### Point defects in crystals that contain silicon: defect formation energy and maximum gap near the Fermi level

The table below lists the defect formation energy and maximum gap near the Fermi level of 10 point defects in crystals that contain silicon. I calculated all values with PBEsol in GPAW.

<table>
<tr><th>crystal</th><th>crystal structure</th><th>defect</th><th>defect formation energy (eV)</th><th>max. gap near the Fermi level (eV)</th></tr>
<tr><td>SiGeSn2O8</td><td>Cmm2</td><td>Sn vacancy (site 1 of 2), cell of 23 atoms</td><td>10.85</td><td>1.614</td></tr>
<tr><td>Si4PbC5</td><td>I-4</td><td>Si vacancy, cell of 29 atoms</td><td>8.02</td><td>0.805</td></tr>
<tr><td>SiGeO4</td><td>Pmmm</td><td>O vacancy (next to 1 Ge and 2 Si), cell of 35 atoms</td><td>4.66</td><td>3.046</td></tr>
<tr><td>ScInSi2O7</td><td>C2</td><td>In interstitial, cell of 34 atoms</td><td>4.34</td><td>1.483</td></tr>
<tr><td>Si4SnC5</td><td>R3m</td><td>C-on-Si antisite (site 2 of 4), cell of 30 atoms</td><td>4.07</td><td>0.324</td></tr>
<tr><td>Si7Ge</td><td>R3m</td><td>Li interstitial, cell of 33 atoms</td><td>0.16</td><td>0.431</td></tr>
<tr><td>SiGe5</td><td>C222_1</td><td>Ge-on-Si antisite, cell of 24 atoms</td><td>0.06</td><td>0.228</td></tr>
<tr><td>SiGe4</td><td>C2/m</td><td>Si-on-Ge antisite (site 3 of 4), cell of 30 atoms</td><td>0.06</td><td>0.342</td></tr>
<tr><td>Si4GeSn</td><td>P-1</td><td>Si-on-Ge antisite, cell of 36 atoms</td><td>0.01</td><td>0.391</td></tr>
<tr><td>Si8Ge7C</td><td>C2</td><td>Si-on-Ge antisite (site 2 of 4), cell of 32 atoms</td><td>-0.02</td><td>0.234</td></tr>
</table>

The maximum gaps near the Fermi level range from 0.228 eV for the Ge-on-Si antisite in SiGe5 up to 3.046 eV for the O vacancy in SiGeO4. Crystals with a larger maximum gap near the Fermi level mostly turn out to have a higher defect formation energy as well. The tendency does not hold for the Si-on-Ge antisite in Si4GeSn compared with the C-on-Si antisite in Si4SnC5. Although the maximum gap near the Fermi level of the Si-on-Ge antisite in Si4GeSn is larger (0.391 eV against 0.324 eV), its defect formation energy, 0.01 eV, is lower than the 4.07 eV of the C-on-Si antisite in Si4SnC5. The 3 crystals that contain oxygen have a mean maximum gap near the Fermi level of 2.048 eV, the others one of 0.394 eV.

The defects carry no charge, and their energies refer to atoms exchanged with the pure elements.